Calculated work function and density of states near the Fermi level of films with (010) faces

Listed here are 16 films with (010) faces with their work function and density of states near the Fermi level, all calculated at the PBEsol level using GPAW 26.7.0.

| crystal | crystal structure | film | work function (eV) | DOS within 0.2 eV of the Fermi level (states/eV per atom) |
|---|---|---|---|---|
| Ir3Ru3Se2O10(010) | – | 10 Å, Se at the surface | 5.2 | 0.686 |
| Mo2C(010) | Pbcn | 12.0 Å | 4.2 | 0.624 |
| TaW(010) | – | 9 Å, Ta at the surface | 4.9 | 0.796 |
| RuWO4(010) | Cmmm | 10.3 Å | 5.2 | 0.448 |
| Al4Co3(010) | Cm | 5.4 Å | 4.2 | 1.159 |
| TiTaW2(010) | – | 9 Å, Ti at the surface | 4.7 | 1.290 |
| ReWMo(010) | – | 9 Å, Re at the surface | 5.0 | 0.935 |
| TiPtSi2(010) | Pmn2_1 | 5.5 Å | 4.2 | 0.812 |
| CuAuSn2(010) | Pnnm | 14.6 Å | 4.4 | 0.403 |
| PtIrSiGe(010) | Pmn2_1 | 11.0 Å | 4.8 | 0.535 |
| NbMo5(010) | Cmmm | 8.9 Å | 4.6 | 0.871 |
| Zr2Ti2NbN5(010) | Immm | 4.4 Å | 2.7 | 0.580 |
| HfTa3(010) | Cmmm | 4.7 Å | 4.6 | 1.772 |
| PdPtSiGe(010) | P2_1/m | 5.4 Å | 4.7 | 0.446 |
| PdSi(010) | Pnma | 6.9 Å | 4.7 | 0.367 |
| WMo(010) | Cmme | 8.9 Å | 4.8 | 0.812 |

The values give no clear sign that work function and density of states near the Fermi level are connected in this set.